**Calculated Fermi velocity and density of states near the Fermi level of crystals of space group Pmmm**

Table 1 gives calculated values of Fermi velocity and density of states near the Fermi level for 7 crystals of space group Pmmm. The calculations used RPBE and were run in SIESTA. Before these calculations, all structures had been relaxed with PBEsol. The mean atomic mass is not a calculated result. It follows directly from the chemical formula.

```
crystal  mean Fermi velocity (×10⁵ m/s)  DOS within 0.2 eV of the Fermi level (states/eV per atom)  mean atomic mass (u)
AlCuRe2                           4.608                                                      0.866                115.74
Mn2AlCu                           3.323                                                      0.753                 50.10
FeNiPt2                           3.261                                                      0.990                126.17
Ti2AlCu                           3.185                                                      0.943                 46.57
Fe2PdRu                           2.883                                                      1.062                 79.80
Fe2CoPd                           3.042                                                      0.977                 69.26
AlFe2Cu                           3.872                                                      0.499                 50.55
```

The data show a tendency for the density of states near the Fermi level and the Fermi velocity to move in opposite directions. A crystal with a higher density of states near the Fermi level mostly has a lower Fermi velocity. The trend does not hold for AlCuRe2 relative to Mn2AlCu. The density of states near the Fermi level is higher for AlCuRe2 (0.866 states/eV per atom) than for Mn2AlCu (0.753 states/eV per atom). The Fermi velocity of AlCuRe2 (4.608 ×10⁵ m/s) is nonetheless higher than that of Mn2AlCu (3.323 ×10⁵ m/s).

Crystals that contain copper number 4 in this table. Their mean Fermi velocity is 3.747 ×10⁵ m/s, compared with 3.062 ×10⁵ m/s for the others. At 4.608 ×10⁵ m/s, the Fermi velocity of AlCuRe2 is the highest in the set. At 2.883 ×10⁵ m/s, that of Fe2PdRu is the lowest.